Calculated values of net spin moment per atom, surface energy and mean nearest-neighbour distance for 9 films with (001) faces that contain oxygen are given below. All runs used PBEsol in VASP.

| crystal | crystal structure | film | net moment per atom (μB) | surface energy (J/m²) | mean nearest-neighbour distance (Å) |
|---|---|---|---|---|---|
| MoO2(001) | P4_2/mnm | 4.7 Å | 0.000 | 1.5 | 1.87 |
| Sr2VO4(001) | I4/mmm | 12.6 Å | 0.111 | 0.7 | 2.10 |
| VO2(001) | Pnma | 12.6 Å | 0.333 | 1.1 | 1.80 |
| TaFeO4(001) | P2_1/c | 10.2 Å | 0.810 | 1.2 | 1.91 |
| MnWO4(001) | P2/c | 7.5 Å | 0.833 | 1.2 | 1.86 |
| MnO2(001) | Pnma | 9.3 Å | 1.000 | 0.7 | 1.85 |
| LiFeO2(001) | I4_1/amd | 4.1 Å | 1.039 | 0.7 | 2.00 |
| CoO(001) | rock salt | 8.3 Å | 1.456 | 0.6 | 2.03 |
| MnO(001) | rock salt | 4.3 Å | 2.383 | 0.6 | 2.17 |

In most cases, a crystal with a larger net spin moment per atom showed a lower surface energy. Against this tendency, the surface energy of MnWO4(001) (1.2 J/m²) was higher than that of Sr2VO4(001) (0.7 J/m²), even though MnWO4(001) had the larger net spin moment per atom (0.833 μB against 0.111 μB).